The calculated density of states near the Fermi level and shear modulus of a set of crystals of three elements

The table below lists the density of states near the Fermi level and shear modulus of 15 crystals of three elements, all calculated with PBEsol in SIESTA.

| crystal | DOS within 0.2 eV of the Fermi level (states/eV per atom) | shear modulus (GPa) |
|---|---|---|
| La3InN (Pm-3m) | 0.5 | 46.94 |
| TiMoN2 (P-3m1) | 0.3 | 231.95 |
| BaMgSi (P4/nmm) | 0.1 | 25.79 |
| Zn2PbBi (Pm) | 0.4 | 20.96 |
| HfCrMo2 (P2/m) | 0.9 | 75.21 |
| CaCuSe2 (P4/mmm) | 0.4 | 16.62 |
| La3ZrO (Pm-3m) | 1.0 | 34.92 |
| CdSnAs2 (R-3m) | 0.6 | 29.44 |
| Sr5AlCd4 (P4/mmm) | 0.6 | 16.41 |
| SrZnAu5 (I-4m2) | 0.4 | 30.23 |
| ScH2Cl (P6/mmm) | 0.1 | 34.07 |
| Hf3MoC4 (Pm-3m) | 0.3 | 200.32 |
| ZnPbTe2 (R-3m) | 0.2 | 22.49 |
| TiNiSi2 (Pmmn) | 0.3 | 60.24 |
| La3InB (Pm-3m) | 0.9 | 26.78 |

The shear modulus spans the range from 16.41 GPa for Sr5AlCd4 to 231.95 GPa for TiMoN2. In this table, the density of states near the Fermi level does not rise or fall in any consistent way with the shear modulus. A mean shear modulus of 169.16 GPa for the 3 crystals that contain molybdenum compares with 30.41 GPa for all the others.